### Calculated density of states near the Fermi level and defect formation energy of point defects in crystals that contain magnesium

The table lists 9 point defects in crystals that contain magnesium with their density of states near the Fermi level and defect formation energy. All values were calculated with PBEsol in Quantum ESPRESSO.

```
crystal   crystal structure                                                                        defect  DOS within 0.4 eV of the Fermi level (states/eV per atom)  defect formation energy (eV)
Y2MgGe2              P4/mbm                                                   Y vacancy, cell of 29 atoms                                                      0.425                          3.79
MgSc2Ga2             P4/mbm                                           Mg-on-Sc antisite, cell of 30 atoms                                                      0.670                          1.04
MgCuSb                I-4m2  Cu-on-Sb antisite, −1.5% biaxial strain in the (001) plane, cell of 24 atoms                                                      0.188                          1.62
MgTi2O4              spinel                                                  Ti vacancy, cell of 27 atoms                                                      0.469                          1.91
Sr4LiMg                I422                                                  Mg vacancy, cell of 23 atoms                                                      1.167                          0.51
MgSc                   R-3m                                             Mg interstitial, cell of 33 atoms                                                      1.010                          1.70
Mg                      hcp                                                  Mg vacancy, cell of 35 atoms                                                      0.410                          0.89
Mg4InSb                R-3m                                              N interstitial, cell of 25 atoms                                                      0.234                         -0.22
Mg6AgAu              P4/mmm                                                  Au vacancy, cell of 31 atoms                                                      0.335                          2.12
```

No clear pattern connects the density of states near the Fermi level with the defect formation energy in this table. The Y vacancy in Y2MgGe2 has the highest defect formation energy in the table, 3.79 eV. The N interstitial in Mg4InSb has the lowest, -0.22 eV.

These are neutral defects. The energies are given for atoms exchanged with the pure elements.